Calculated band gap, electron affinity and ionisation energy for films that contain caesium

The 9 films that contain caesium in this table are compared by band gap, electron affinity and ionisation energy. The calculations used r2SCAN and were run in VASP.

| crystal | crystal structure | film | band gap (eV) | electron affinity (eV) | ionisation energy (eV) |
|---|---|---|---|---|---|
| Cs2PtI6(111) | Fm-3m | 19.5 Å | 0.886 | 4.747 | 5.63 |
| Cs2PtBr6(110) | Fm-3m | 3.8 Å | 2.091 | 4.429 | 6.52 |
| CsAg3S2(100) | C2/m | 14.6 Å | 0.812 | 3.311 | 4.12 |
| Cs2Te3(110) | Cmc2_1 | 6.9 Å | 1.381 | 2.719 | 4.10 |
| CsCrCl3(100) | C2/m | 6.2 Å | 0.844 | 2.694 | 3.54 |
| Cs2TlMoF6(110) | Fm-3m | 13.5 Å | 1.740 | 1.799 | 3.54 |
| CsBaI3(010) | Pnma | 7.9 Å | 4.014 | 1.725 | 5.74 |
| CsRb2I3(001) | – | 12 Å, Rb at the surface | 4.319 | 1.504 | 5.82 |
| CsKF2(110) | P4/mmm | 11.4 Å | 5.225 | 0.311 | 5.54 |

With some exceptions, the crystals with larger electron affinities are those with smaller band gaps. Cs2PtBr6(110) and CsCrCl3(100) run against this tendency. Although the electron affinity of Cs2PtBr6(110) is larger, 4.429 eV as against 2.694 eV, its band gap (2.091 eV) is larger than that of CsCrCl3(100) (0.844 eV). Of the crystals listed, CsKF2(110) has the largest band gap, 5.225 eV, and CsAg3S2(100) has the smallest, 0.812 eV.